**Density and volume per atom for a set of crystals that contain carbon**

For 14 crystals that contain carbon, the density and volume per atom were calculated with r2SCAN using VASP 6.6.1. The values are given below. Unlike the other columns, the mean atomic mass is taken from the formula rather than from the calculations.

```
crystal	structure	mean atomic mass (u)	density (g/cm³)	volume per atom (Å³)
SiC	NiAs type	20.05	4.0	8.3
Si6SnC5	Pmm2	28.94	4.0	12.1
SnC3	P-4m2	38.69	6.2	10.3
SnCN2	P6_3/mmc	39.68	4.0	16.4
HfTi4C2N3	R3m	43.60	7.1	10.2
Si5Sn2C	Cmm2	48.73	4.0	20.4
LaCBrN2	P2_1/m	51.77	5.1	17.0
Hf2Ti2CN3	R3m	63.34	9.8	10.8
HfCrCN	Cm	64.13	10.0	10.6
Hf2VC3	P-3m1	73.99	10.9	11.2
Ta2Nb4C3	P-3m1	85.51	10.0	14.1
HfTaC2	Pm	95.87	13.6	11.7
Ta4Nb2C2N	P1	105.29	12.8	13.7
W2GeC	P6_3/mmc	113.08	14.1	13.4
```

A higher density mostly goes together with a higher mean atomic mass in this table. An exception is found for SnC3 and Si5Sn2C: SnC3 has the higher density of the two (6.2 g/cm³ against 4.0 g/cm³), yet its mean atomic mass is lower (38.69 u against 48.73 u).

Density is mean atomic mass divided by volume per atom. The atoms of Si5Sn2C are heavier, but each takes up more room (20.4 Å³ compared with 10.3 Å³ for SnC3), and this is why Si5Sn2C ends up the less dense of the two. The mean density is 4.0 g/cm³ for the 3 crystals that contain silicon and 9.4 g/cm³ for all others in the table.